Films that contain aluminium: minimum direct gap and electron affinity

This table holds calculated minimum direct gap and electron affinity for 8 films that contain aluminium. The calculations used PBE as implemented in CP2K 2026.2. Structures: relaxed with PBEsol before these calculations.

| crystal | crystal structure | film | minimum direct gap (eV) | electron affinity (eV) |
|---|---|---|---|---|
| YAl2N3(110) | Cmc2_1 | 15.0 Å | 2.20 | 1.5 |
| LiAlO2(001) | P4_12_12 | 4.7 Å | 3.51 | 2.6 |
| AlBN2(010) | Cm | 6.7 Å | 2.09 | 2.7 |
| AlN(10-10) | wurtzite | 16.2 Å | 2.98 | 2.9 |
| AlGa4As5(100) | I-4 | 9.0 Å | 1.02 | 4.0 |
| Al2InAsP2(100) | Imm2 | 8.0 Å | 1.63 | 4.2 |
| Al2BAs3(11-20) | P3m1 | 9.5 Å | 0.77 | 4.4 |
| Al2In2S5O(100) | C2 | 4.5 Å | 1.06 | 5.1 |

In most cases, the minimum direct gap is smaller where the electron affinity is larger. LiAlO2(001) runs against this: its electron affinity is larger than that of YAl2N3(110) (2.6 eV against 1.5 eV), yet its minimum direct gap is larger (3.51 eV against 2.20 eV). The largest minimum direct gap belongs to LiAlO2(001), at 3.51 eV. The smallest minimum direct gap belongs to Al2BAs3(11-20), at 0.77 eV.